Basal-plane phonon-limited resistivity at 300 K, electron–phonon coupling constant, volume per atom and density of states near the Fermi level across crystals that contain titanium

The table below covers 14 crystals that contain titanium. The basal-plane phonon-limited resistivity at 300 K, electron–phonon coupling constant, volume per atom and density of states near the Fermi level in it were calculated with PBEsol, using the unnamed plane-wave code.

\begin{tabular}{lrrrrr}
\hline
crystal & structure & basal-plane phonon-limited resistivity at 300 K (μΩ cm) & electron–phonon coupling λ & volume per atom (Å³) & DOS within 0.2 eV of the Fermi level (states/eV per atom) \\
\hline
ZrTiCN & R3m & 15 & 0.47 & 11.0 & 0.3 \\
ZrHf2TiN4 & P4mm & 20 & 0.94 & 11.1 & 0.4 \\
Ti2GaC & P6\_3/mmc & 10 & 0.17 & 13.3 & 0.3 \\
Ti2Ta2VN5 & P-6m2 & 36 & 0.49 & 9.8 & 0.5 \\
TiGe2 & P6\_222 & 17 & 0.34 & 15.5 & 0.4 \\
Ti2AlW & P4/mmm & 20 & 0.38 & 15.8 & 0.6 \\
TiAl & WC type & 42 & 1.19 & 16.2 & 1.2 \\
TiW4 & R-3m & 5 & 0.16 & 15.6 & 0.4 \\
Ti2Pd & I4/mmm & 14 & 0.28 & 15.5 & 0.6 \\
Ti2CN & R-3m & 12 & 0.43 & 9.6 & 0.3 \\
TiTaAl2 & I4/mmm & 19 & 0.44 & 16.0 & 0.6 \\
TiTa2Si2 & P4/mbm & 29 & 0.16 & 15.2 & 0.3 \\
TiAl3 & I4/mmm & 10 & 0.16 & 15.6 & 0.4 \\
Ti4Al2CN & P-3m1 & 25 & 0.41 & 13.2 & 0.4 \\
\hline
\end{tabular}

A crystal with a larger volume per atom here usually also has a higher density of states near the Fermi level, though it isn't a strict rule. Against the trend, TiTa2Si2 has a larger volume per atom than Ti2Ta2VN5, 15.2 Å³ against 9.8 Å³, and a density of states near the Fermi level that is lower, 0.3 states/eV per atom against 0.5 states/eV per atom. For volume per atom, the two ends are TiAl at 16.2 Å³ and Ti2CN at 9.6 Å³. Averaged over the 5 crystals that contain nitrogen, the volume per atom is 10.9 Å³, while the others come to 15.4 Å³.